We consider 10 crystals that contain tellurium. For each of them, effective hole mass and volume per atom were calculated with PBE+D3(BJ), using VASP 6.6.1.

```
crystal,structure,hole mass (mₑ),volume per atom (Å³)
Ga6In2TeSe7,P3m1,0.147,26.3
Ga6In6TeSe5S6,P31m,0.305,25.7
Al4TeSe2S,P3m1,0.312,25.1
Sc4Bi2Te8Se,Cm,0.342,29.9
MgCdTe2,R3m,0.369,33.8
Al4TeSe2S,P3,0.460,25.2
LaAlTe3,P3m1,0.527,34.7
LaGaTe3,P3m1,0.535,34.5
Al6In2Te2Se3S3,P3m1,0.674,25.9
W3MoTe2Se6,Pmm2,0.994,21.0
```

We look for a trend between the volume per atom and the effective hole mass. This table shows none.